Crystals of three elements, calculated net spin moment per atom, Fermi velocity and density of states near the Fermi level

The net spin moment per atom, Fermi velocity and density of states near the Fermi level of 10 crystals of three elements were calculated with LDA in FLEUR MaX-R8.1 and are listed below. The crystal structures were relaxed beforehand with rev-vdW-DF2.

| crystal | net moment per atom (μB) | mean Fermi velocity (×10⁵ m/s) | DOS within 0.2 eV of the Fermi level (states/eV per atom) |
|---|---|---|---|
| MnNiSe2 (R3m) | 0.78 | 3.0 | 0.6 |
| MnNiTe2 (R3m) | 0.82 | 3.9 | 0.5 |
| Cr2TeSe (P4mm) | 0.16 | 2.1 | 0.9 |
| CrFeSe2 (P-4m2) | 0.61 | 2.4 | 0.6 |
| MnNiS2 (R3m) | 0.48 | 2.5 | 0.8 |
| MnFeSe2 (P-4m2) | 0.65 | 2.1 | 1.0 |
| FeNiSe2 (P-4m2) | 0.29 | 2.4 | 1.0 |
| CrSbCl (P3m1) | 1.18 | 2.3 | 0.9 |
| Fe2TeSe (P4mm) | 0.79 | 2.4 | 0.9 |
| CrAsCl (P3m1) | 0.97 | 1.5 | 1.4 |

- There is no clear relation between the Fermi velocity and the net spin moment per atom of these crystals.
- Down the group, the net spin moment per atom rises throughout: MnNiS2 0.48 μB, MnNiSe2 0.78 μB, MnNiTe2 0.82 μB.
- The 6 crystals that contain selenium have a mean net spin moment per atom of 0.55 μB, the others one of 0.86 μB.